### Table of defect formation energy, maximum shift of a host atom and outward shift of the neighbours for aluminium vacancies

We ran MACE-MPA-0 calculations in MACE 0.3.16 for 10 aluminium vacancies. The table shows the resulting defect formation energy, maximum shift of a host atom and outward shift of the neighbours.

| crystal | crystal structure | defect | defect formation energy (eV) | max. shift of a host atom (Å) | mean outward shift of neighbours (Å) |
|---|---|---|---|---|---|
| Hf4AlN3 | P6_3/mmc | Al vacancy, cell of 47 atoms | 2.26 | 0.04 | -0.005 |
| ZrAl3 | I4/mmm | Al vacancy (site 2 of 2), cell of 35 atoms | 2.08 | 0.02 | -0.012 |
| Al4Co2NiIr | Pmm2 | Al vacancy (next to 2 Co, 4 Ir and 2 Ni), cell of 31 atoms | 2.56 | 0.05 | -0.027 |
| Ti2NbAl5 | Pmm2 | Al vacancy (site 3 of 5), −3% biaxial strain in the (100) plane, cell of 31 atoms | 1.47 | 0.07 | -0.032 |
| ZnAl6 | R-3m | Al vacancy (site 2 of 3), cell of 27 atoms | 0.69 | 0.10 | -0.035 |
| YAl2 | cubic Laves | Al vacancy, cell of 47 atoms | 0.93 | 0.04 | -0.040 |
| Al3Ag | C2/m | Al vacancy (next to 4 Ag and 8 Al), cell of 35 atoms | 0.24 | 0.08 | -0.043 |
| BaSrAl7Ge | P4mm | Al vacancy (site 4 of 5), cell of 29 atoms | 0.87 | 0.21 | -0.137 |
| Al5InP6 | P3m1 | Al vacancy (site 1 of 5), cell of 47 atoms | 3.74 | 0.22 | -0.151 |
| Al6Sb3As2P | Pm | Al vacancy (site 5 of 6), cell of 47 atoms | 1.58 | 0.54 | -0.343 |

The outward shift of the neighbours and the maximum shift of a host atom tend to move in opposite directions. The Al vacancy in Ti2NbAl5 and the Al vacancy in YAl2 go against this tendency. The Al vacancy in Ti2NbAl5 has the larger outward shift of the neighbours (-0.032 Å against -0.040 Å), but its maximum shift of a host atom is larger (0.07 Å against 0.04 Å). The Al vacancy in Al6Sb3As2P has the largest maximum shift of a host atom here (0.54 Å). The Al vacancy in ZrAl3 has the smallest (0.02 Å).

The defects are neutral. Their energies are for atoms exchanged with the pure elements.